Calculated volume per atom and density of states near the Fermi level of 11 crystals of space group P-3m1. Method RPBE, program SIESTA 5.4.2. The mean atomic mass is not calculated but taken from the formula.

| crystal | volume per atom (Å³) | DOS within 0.2 eV of the Fermi level (states/eV per atom) | mean atomic mass (u) |
|---|---|---|---|
| Cs2BaHfS4 | 32.531 | 0.90 | 88.7 |
| Cs2BaZrS4 | 32.979 | 1.05 | 77.8 |
| Cs2BaTiS4 | 31.627 | 0.76 | 72.4 |
| SrAl2Ge2 | 24.389 | 0.11 | 57.4 |
| ZrMoN2 | 11.336 | 0.33 | 53.8 |
| Li2Mg3Au | 18.992 | 0.35 | 47.3 |
| TiMoN2 | 10.060 | 0.31 | 43.0 |
| SrAl2Si2 | 23.185 | 0.12 | 39.6 |
| Al2Cu | 14.891 | 0.28 | 39.2 |
| Al2Ni | 14.009 | 0.40 | 37.6 |
| TiAl2 | 16.944 | 0.97 | 33.9 |

Cs2BaZrS4 has the largest volume per atom (32.979 Å³), and TiMoN2 has the smallest volume per atom (10.060 Å³). Crystals with a higher mean atomic mass mostly have a larger volume per atom.

An exception is TiMoN2: its mean atomic mass is higher than that of TiAl2 (43.0 u against 33.9 u), yet its volume per atom is smaller (10.060 Å³ against 16.944 Å³). A further exception: although the mean atomic mass of ZrMoN2 (53.8 u) is higher than that of SrAl2Si2 (39.6 u), the volume per atom of ZrMoN2 (11.336 Å³) is smaller than that of SrAl2Si2 (23.185 Å³). For the 3 crystals that contain sulfur, the mean volume per atom is 32.379 Å³, compared with 16.726 Å³ for the rest. Volume per atom goes up and down along Cs2BaTiS4 31.627 Å³, Cs2BaZrS4 32.979 Å³, Cs2BaHfS4 32.531 Å³, where one element moves down its group.